So what's in the table: 8 crystals of space group P4/mmm, with maximum zone-centre phonon frequency without LO shift, mean nearest-neighbour distance, Debye temperature and elastic constant C44 for each, worked out using PET-OMat-S in UPET.

```
crystal,"max. phonon at Γ, no LO shift (cm⁻¹)",mean nearest-neighbour distance (Å),elastic Debye temperature (K),C44 (GPa)
CoRuSi4,343.28,2.35,402,72.8
MnFe6Ge,305.04,2.45,421,118.1
Fe2Co5Ni,273.60,2.48,391,88.2
FeCoNi6,275.18,2.48,484,130.2
NiW,217.59,2.66,343,147.9
Co2Pd5Pt,212.17,2.73,320,93.7
Ti2AuPt,258.87,2.80,298,89.8
YAlAs2,225.62,2.81,320,21.4
```

Mean nearest-neighbour distance and maximum zone-centre phonon frequency without LO shift mostly pull in opposite directions in this table. One exception is Ti2AuPt against NiW: Ti2AuPt has the larger mean nearest-neighbour distance (2.80 Å versus 2.66 Å), but its maximum zone-centre phonon frequency without LO shift is higher, 258.87 cm⁻¹ versus 217.59 cm⁻¹. There's a further exception with Co2Pd5Pt and YAlAs2. The mean nearest-neighbour distance of YAlAs2 (2.81 Å) is larger than that of Co2Pd5Pt (2.73 Å), and yet the maximum zone-centre phonon frequency without LO shift of YAlAs2, 225.62 cm⁻¹, is higher than that of Co2Pd5Pt, 212.17 cm⁻¹. Of all the crystals listed, CoRuSi4 comes out with the highest maximum zone-centre phonon frequency without LO shift, 343.28 cm⁻¹, while Co2Pd5Pt has the lowest, 212.17 cm⁻¹.